The density and mean nearest-neighbour distance shown here for 18 crystals that contain aluminium were not measured but calculated, with optB86b-vdW as implemented in VASP 6.6.1. Unlike the other columns, the mean atomic mass was derived from the formula of each crystal rather than calculated.

| crystal | mean atomic mass (u) | density (g/cm³) | mean nearest-neighbour distance (Å) |
|---|---|---|---|
| BaAl4 (I4/mmm) | 49 | 3.5 | 2.86 |
| Al2CuRh3 (P4/mmm) | 71 | 9.0 | 2.55 |
| AlIn2N3 (I-4m2) | 50 | 6.0 | 2.05 |
| AlIr (CsCl type) | 110 | 13.4 | 2.60 |
| GaAlN2 (R-3m) | 31 | 5.8 | 2.06 |
| Al5Cu (P-3m1) | 33 | 3.5 | 2.71 |
| Al2Ru (Fddd) | 52 | 6.2 | 2.58 |
| AlCuSn (Ima2) | 70 | 6.6 | 2.66 |
| AlAg (P2_13) | 67 | 6.7 | 2.67 |
| AlGaSbN (P222_1) | 58 | 5.2 | 2.15 |
| AlGa2Ag3S6 (P31m) | 57 | 5.1 | 2.42 |
| GaAlN2 (P3m1) | 31 | 4.7 | 1.91 |
| Al5Mo (P6_322) | 38 | 4.2 | 2.75 |
| Al2Ge3 (Fmmm) | 54 | 5.0 | 2.85 |
| AlFe2Mo (I4/mmm) | 59 | 7.9 | 2.52 |
| InAlSb2 (R3m) | 96 | 4.9 | 2.72 |
| Al2PN (R3m) | 25 | 2.7 | 2.03 |
| AlPd (P2_13) | 67 | 7.6 | 2.56 |

Of the crystals in the table, AlIr had the highest density, at 13.4 g/cm³, and Al2PN the lowest, at 2.7 g/cm³. On the whole, the mean atomic mass increased with the density, so that crystals with a higher density mostly had a higher mean atomic mass. A comparison of Al2Ru and InAlSb2 gave a contrary result: Al2Ru had a higher density (6.2 g/cm³, against 4.9 g/cm³ for InAlSb2), but its mean atomic mass was lower (52 u, against 96 u). The density difference between InAlSb2 and Al2Ru arose from the space per atom: the atoms of InAlSb2 occupied 32.526 Å³ and those of Al2Ru 13.883 Å³, which more than offset the greater mean atomic mass of InAlSb2. A further exception was GaAlN2 (R-3m), which had a higher density than BaAl4 (5.8 g/cm³ against 3.5 g/cm³), yet its mean atomic mass of 31 u was lower than that of BaAl4, at 49 u. The lower density of BaAl4 despite its heavier atoms followed from their larger volume per atom: 23.491 Å³ for BaAl4 and 8.950 Å³ for GaAlN2 (R-3m).